The distance to the site's neighbours and change in volume per atom of point defects in crystals that contain antimony

Each row of the table is one of 8 point defects in crystals that contain antimony. The distance to the site's neighbours and change in volume per atom are given for each. The calculations used MACE-MPA-0 and were run in MACE 0.3.16.

```
crystal      crystal structure                      defect  mean distance to neighbours (Å)  change in volume (%)
Sb                        R-3m                    12.5% Ge                            2.812                 -3.28
GaInSbAs                  P3m1  Ti-doped, cell of 32 atoms                            2.631                 -1.00
AlIn4Sb5                    Cm  Ge-doped, cell of 30 atoms                            2.749                 -0.75
Zr10Al3Sb3               P-62m  Ge-doped, cell of 32 atoms                            3.029                 -0.43
Al2In2Sb3P                Pmm2                    12.5% Sn                            2.830                  0.05
Al2Ga2SbAs3               Amm2  Zn-doped, cell of 48 atoms                            2.511                  0.18
MnNiSb            half-Heusler  Pb-doped, cell of 24 atoms                            2.628                  1.11
K2Mg2SbAs                 C2/c  Te-doped, cell of 24 atoms                            2.994                  1.77
```

Now compare change in volume per atom and distance to the site's neighbours. In this table there is no clear relation between them. Start with the extremes. Te-doped K2Mg2SbAs has the largest change in volume per atom in the table, at 1.77 %. Sb with 12.5% Ge has the smallest, at -3.28 %.